The table below lists the surface energy and mean nearest-neighbour distance of 10 films that contain gallium. All values were calculated with PET-OMAD-S in UPET 0.3.1.

```json
[
  {"crystal": "Al2GaInP4(11-20)", "crystal structure": "R3m", "film": "5.9 Å", "surface energy (J/m²)": 0.9, "mean nearest-neighbour distance (Å)": 2.359},
  {"crystal": "TaNbGa6(010)", "crystal structure": "C2/m", "film": "3.8 Å", "surface energy (J/m²)": 1.6, "mean nearest-neighbour distance (Å)": 2.576},
  {"crystal": "Al3GaAs3P(010)", "crystal structure": "Cm", "film": "10.0 Å", "surface energy (J/m²)": 0.8, "mean nearest-neighbour distance (Å)": 2.393},
  {"crystal": "GaIn2AsP2(010)", "crystal structure": "Imm2", "film": "18.4 Å", "surface energy (J/m²)": 0.7, "mean nearest-neighbour distance (Å)": 2.439},
  {"crystal": "AgGaS2(110)", "crystal structure": "I-42d", "film": "4.1 Å", "surface energy (J/m²)": 0.4, "mean nearest-neighbour distance (Å)": 2.267},
  {"crystal": "Y2ScGaN4(11-20)", "crystal structure": "R3m", "film": "6.6 Å", "surface energy (J/m²)": 1.8, "mean nearest-neighbour distance (Å)": 2.078},
  {"crystal": "GaInP2(110)", "crystal structure": "Pmn2_1", "film": "10.7 Å", "surface energy (J/m²)": 1.0, "mean nearest-neighbour distance (Å)": 2.408},
  {"crystal": "GaIn4Sb5(11-20)", "crystal structure": "R3m", "film": "4.6 Å", "surface energy (J/m²)": 0.4, "mean nearest-neighbour distance (Å)": 2.734},
  {"crystal": "GaInBAs3(11-20)", "crystal structure": "P3m1", "film": "3.9 Å", "surface energy (J/m²)": 0.3, "mean nearest-neighbour distance (Å)": 2.247},
  {"crystal": "Ga2S3(010)", "crystal structure": "Cc", "film": "12.6 Å", "surface energy (J/m²)": 0.5, "mean nearest-neighbour distance (Å)": 2.243}
]
```

The largest mean nearest-neighbour distance in the table belongs to GaIn4Sb5(11-20), at 2.734 Å. At the other end, Y2ScGaN4(11-20) has the smallest mean nearest-neighbour distance, at 2.078 Å. Knowing the surface energy of a crystal here tells you little about its mean nearest-neighbour distance, because the two do not track each other in any clear way.